**Calculated density of states near the Fermi level and defect formation energy of point defects in crystals that contain niobium**

The following table collects calculated values of the density of states near the Fermi level and defect formation energy for 7 point defects in crystals that contain niobium. Each value was obtained with PBEsol, as implemented in ABINIT.

| crystal | crystal structure | defect | DOS within 0.4 eV of the Fermi level (states/eV per atom) | defect formation energy (eV) |
|---|---|---|---|---|
| NbB2 | P6/mmm | N interstitial, cell of 25 atoms | 0.309 | 4.4 |
| NbIrRu2 | P4/mmm | Ir vacancy, cell of 31 atoms | 0.934 | 3.6 |
| TiNbH4 | R-3m | Ti vacancy, cell of 23 atoms | 0.304 | 2.5 |
| TaNbAl6 | C2/m | Nb-on-Al antisite (next to 8 Al, 3 Nb and 1 Ta), cell of 24 atoms | 0.328 | 1.8 |
| TaNb3O8 | Cmmm | Nb vacancy (site 2 of 2), cell of 23 atoms | 0.197 | 1.2 |
| NbSiC2 | P3m1 | Si-on-Nb antisite, cell of 36 atoms | 0.367 | -0.5 |
| Ta3NbSi4C8 | I-4m2 | Si-on-Ta antisite (site 2 of 2), cell of 32 atoms | 0.473 | -0.9 |

No clear trend connects the defect formation energy with the density of states near the Fermi level here. The defect formation energy ranges from -0.9 eV for the Si-on-Ta antisite in Ta3NbSi4C8 to 4.4 eV for the N interstitial in NbB2. Only neutral defects are considered. The energies assume that atoms are exchanged with the pure elements.